## Computed band gaps across crystals of four elements

For 12 crystals of four elements, the band gaps shown below come from calculations with PBE+U, run in SIESTA 5.4.2. Structural relaxation was done beforehand, with PBEsol. Mean atomic mass comes straight from the formula rather than from the calculations.

```
crystal     structure  band gap (eV)  mean atomic mass (u)
Sr2ZrHfO6        P4/m          3.438                    54
CaZr2PbO6        Pmm2          3.285                    53
CaHf2PbO6        Pmm2          3.279                    70
CaTi2PbO6        Pmm2          2.833                    44
Li2NbSbO6          R3          2.708                    32
Ca2ZrTiO6      P4/mmm          2.126                    32
SrTiFe2O6          R3          1.942                    34
NiMoPb2O6       Fm-3m          1.636                    67
LiFeS2O8         C2/m          1.625                    21
Sc3GaCu4O8      P-3m1          1.246                    37
La4AlCuO8        C2/m          1.002                    55
MgZnRh4O8       F-43m          0.900                    45
```

- Looking at band gap alone, Sr2ZrHfO6 leads with 3.438 eV, and MgZnRh4O8 trails with 0.900 eV.
- In this table, mean atomic mass and band gap show no clear relation to each other.
- In the series CaTi2PbO6 2.833 eV, CaZr2PbO6 3.285 eV, CaHf2PbO6 3.279 eV, only one element changes, moving down its group, yet the band gap neither rises nor falls all the way.